**Effective electron mass, effective hole mass and band gap of crystals of space group P-3m1**

The table lists the effective electron mass, effective hole mass and band gap of 9 crystals of space group P-3m1, calculated with PBE in CP2K 2026.2. rev-vdW-DF2 provides the relaxed crystal structures that these calculations start from. Unlike the other columns, the mean atomic mass comes from the formula alone, not from the calculations.

| crystal | electron mass (mₑ) | mean atomic mass (u) | hole mass (mₑ) | band gap (eV) |
|---|---|---|---|---|
| Sc2Ge2S5 | 0.4 | 43.9 | 0.51 | 0.94 |
| Sc2Ge2Se5 | 0.2 | 70.0 | 0.64 | 0.77 |
| TiSnS4 | 0.7 | 49.1 | 0.74 | 0.34 |
| ZrSnS4 | 0.5 | 56.4 | 0.74 | 0.79 |
| WMoS4 | 0.6 | 68.0 | 0.76 | 0.90 |
| HfSnS4 | 0.4 | 70.9 | 0.79 | 0.96 |
| WMoSe4 | 0.6 | 99.3 | 0.97 | 0.88 |
| Ga2Ge2O5 | 0.9 | 40.5 | 1.09 | 0.70 |
| NiPt3O8 | 1.9 | 64.3 | 2.51 | 0.62 |

The effective hole mass ranges from 0.51 mₑ for Sc2Ge2S5 to 2.51 mₑ for NiPt3O8. The effective electron mass and the effective hole mass tend to rise together: a larger effective electron mass usually comes with a larger effective hole mass. Compare TiSnS4 with HfSnS4: the effective electron mass is 0.7 mₑ for TiSnS4 and 0.4 mₑ for HfSnS4, while the effective hole mass is 0.74 mₑ and 0.79 mₑ. So the crystal with the larger effective electron mass here has the smaller effective hole mass. If we average over the 5 crystals that contain sulfur, we obtain an effective hole mass of 0.71 mₑ. The remaining crystals give 1.30 mₑ.